The table below gives the density, density of states near the Fermi level and mean nearest-neighbour distance of 8 crystals that contain palladium, calculated with vdW-DF-cx in SIESTA 5.4.2.

| crystal | structure | density (g/cm³) | DOS within 0.2 eV of the Fermi level (states/eV per atom) | mean nearest-neighbour distance (Å) |
|---|---|---|---|---|
| K2PdF4 | I4/mmm | 3.59 | 0.2 | 2.26 |
| Nb2PdS6 | C2/m | 4.75 | 0.2 | 2.41 |
| YPd2Si2 | I4/mmm | 7.02 | 0.5 | 2.54 |
| CaPd2 | cubic Laves | 7.63 | 0.5 | 2.85 |
| PdTe2 | CdI2 type | 8.06 | 0.5 | 2.74 |
| CuPd2Sn | Pmm2 | 10.62 | 0.4 | 2.74 |
| NiPdPtRu | Pmmm | 14.16 | 1.5 | 2.67 |
| AuHgPd2 | Heusler | 15.23 | 0.3 | 2.79 |

Crystals with a larger mean nearest-neighbour distance tend, on the whole, to have a higher density as well. This does not hold for CaPd2 and NiPdPtRu. The mean nearest-neighbour distance of CaPd2 is larger, at 2.85 Å against 2.67 Å, but its density is lower, at 7.63 g/cm³ against 14.16 g/cm³. The density is highest for AuHgPd2 and lowest for K2PdF4, at 15.23 g/cm³ and 3.59 g/cm³.